These are calculated values, not measured ones: longitudinal speed of sound and elastic constant C11 for 15 crystals that contain barium, computed with PBEsol using Quantum ESPRESSO.

```
crystal                    longitudinal speed of sound (km/s)  C11 (GPa)
BaNbO3 (cubic perovskite)                                6.87        361
BaFeO3 (cubic perovskite)                                6.67        268
BaGe2PbO6 (Fm-3m)                                        6.21        272
Ba2NiWO6 (Fm-3m)                                         5.66        234
BaMg2Si2 (I4/mmm)                                        5.57        107
BaIrO3 (cubic perovskite)                                5.33        262
BaPbO3 (cubic perovskite)                                4.96        230
BaMg2Sb2 (P-3m1)                                         4.05         75
BaWO4 (I4_1/a)                                           3.89         99
BaH2 (fluorite)                                          3.79         51
Ba3GeSe4 (Pm-3m)                                         3.77        102
BaAsH (R3m)                                              3.45         61
BaAl2Te4 (I422)                                          3.10         38
BaSrGe (half-Heusler)                                    3.09         52
CsBaH3 (cubic perovskite)                                2.99         41
```

Of all entries, BaNbO3 has the highest longitudinal speed of sound (6.87 km/s), while the longitudinal speed of sound of CsBaH3 is lowest (2.99 km/s). There is a tendency for the elastic constant C11 to be higher where the longitudinal speed of sound is higher.

Compare BaMg2Sb2 with Ba3GeSe4: at 4.05 km/s against 3.77 km/s, the longitudinal speed of sound of BaMg2Sb2 is higher, while its elastic constant C11 of 75 GPa is lower than the 102 GPa of Ba3GeSe4. For the 7 crystals that contain oxygen, the mean longitudinal speed of sound comes to 5.66 km/s, compared with 3.73 km/s for all other entries.